This table contains band gap, formation energy and mean nearest-neighbour distance of 10 crystals of space group R3, computed at the PBEsol level with VASP.

```
crystal        band gap (eV)  formation energy (eV/atom)  mean nearest-neighbour distance (Å)
LiNb2HO6                2.98                      -2.296                                1.739
Y2AlGa3In2O12           2.62                      -2.371                                2.018
FeRuBi2O6               0.00                      -1.150                                2.069
Y3GaO6                  4.20                      -3.174                                2.087
La5AlO9                 3.87                      -3.401                                2.161
Au6AsPS6                1.37                      -0.055                                2.272
Ag6BiPS6                0.98                      -0.122                                2.380
Ga5InAs6                0.17                      -0.276                                2.464
TiCdSb2S6               0.76                      -0.611                                2.480
Ru4SiPb3                0.00                       0.313                                2.513
```

The 5 crystals that contain oxygen have a mean band gap of 2.73 eV, against 0.66 eV for the remaining crystals. Where the formation energy is higher, the band gap is usually smaller. An exception is seen for Au6AsPS6 and FeRuBi2O6: Au6AsPS6 has the higher formation energy of the two (-0.055 eV/atom against -1.150 eV/atom), yet its band gap is larger (1.37 eV against 0.00 eV).